**Crystals that contain hafnium: mean nearest-neighbour distance and density**

Calculated with LDA in GPAW, the mean nearest-neighbour distance and density of 10 crystals that contain hafnium are listed here.

| crystal | structure | mean nearest-neighbour distance (Å) | density (g/cm³) |
|---|---|---|---|
| HfPdPb | half-Heusler | 2.730 | 13.047 |
| HfInRh2 | Heusler | 2.753 | 12.906 |
| HfPdSi | Pnma | 2.530 | 11.232 |
| ZrHfCN | P3m1 | 2.268 | 10.422 |
| HfNi2Si2 | I4/mmm | 2.346 | 9.038 |
| ZrHfTi2N4 | P2/m | 2.130 | 8.495 |
| BaCaHf2O6 | Pm | 2.131 | 7.620 |
| Ba2HfTiO6 | Fm-3m | 2.153 | 7.552 |
| HfSeS | R3m | 2.567 | 7.362 |
| MgHfO3 | P4mm | 2.000 | 6.323 |

At the ends of the density range stand MgHfO3, with 6.323 g/cm³, and HfPdPb, with 13.047 g/cm³. A higher density tends to go with a larger mean nearest-neighbour distance, though not without exceptions. The tendency fails for ZrHfCN and HfSeS: density 10.422 g/cm³ against 7.362 g/cm³, mean nearest-neighbour distance 2.268 Å against 2.567 Å. The crystal with the higher density, ZrHfCN, has the smaller mean nearest-neighbour distance. ZrHfTi2N4 and Ba2HfTiO6 are also an exception: ZrHfTi2N4 has the higher density (8.495 g/cm³ against 7.552 g/cm³), yet its mean nearest-neighbour distance is smaller (2.130 Å against 2.153 Å). Mean density: 7.165 g/cm³ for the 3 crystals that contain oxygen, 10.357 g/cm³ for the others.